Calculated values of change in volume per atom and substitution energy for 15 point defects in crystals that contain molybdenum follow. Method: PET-MAD-S 1.6+D3(BJ). Program: UPET.

```
crystal,crystal structure,defect,change in volume (%),substitution energy (eV)
Mo4Se5S3,P3m1,"Sb-doped, cell of 36 atoms",2.4,1.9
WMoSe2S2,P3m1,"As-doped, cell of 24 atoms",0.6,1.7
MoSeS,P-6m2,"Sb-doped, cell of 36 atoms",1.5,1.5
WMoTeS3,P3m1,"P-doped, cell of 36 atoms",0.2,1.5
WMoS4,P-3m1,"Br-doped, cell of 48 atoms",0.5,1.1
Mo4Te3Se5,P3m1,"As-doped, cell of 36 atoms",-0.3,0.9
Mo4Te3Se2S3,Cm,"Bi-doped, cell of 24 atoms",0.0,0.9
Mo2TeSe3,P3m1,"Br-doped, −3% biaxial strain in the (0001) plane, cell of 24 atoms",0.3,0.6
Mo2TeSe2S,P3m1,"Sb-doped, +1.6% biaxial strain in the (0001) plane, cell of 24 atoms",0.9,0.6
Mo2TeS3,P-6m2,"Sb-doped, cell of 36 atoms",0.1,0.4
W3MoTe8,Pmm2,"Br-doped, cell of 24 atoms",-0.9,0.0
Mo4Se7S,P3m1,"Cl-doped, cell of 36 atoms",-0.7,0.0
MoTeSe,P-6m2,"P-doped, cell of 24 atoms",-1.3,-0.1
MoSe2,R3m,"S-doped, cell of 36 atoms",-0.5,-0.5
MoTeS,P-3m1,"Se-doped, cell of 24 atoms",-1.3,-0.8
```

Where the change in volume per atom is larger, the substitution energy is usually higher too. One case against the trend: for Sb-doped Mo2TeSe2S the change in volume per atom is 0.9 % and the substitution energy is 0.6 eV, for P-doped WMoTeS3 the change in volume per atom is 0.2 % and the substitution energy is 1.5 eV. The larger change in volume per atom here comes with the lower substitution energy. Br-doped Mo2TeSe3 and As-doped Mo4Te3Se5 also go against the tendency. The change in volume per atom of Br-doped Mo2TeSe3 is larger (0.3 % vs. −0.3 %), but its substitution energy (0.6 eV) is lower than that of As-doped Mo4Te3Se5 (0.9 eV). Se-doped MoTeS sits at the bottom in substitution energy with −0.8 eV. Sb-doped Mo4Se5S3 sits at the top with 1.9 eV.

Conventions: neutral defects, energies relative to the pure elements for exchanged atoms.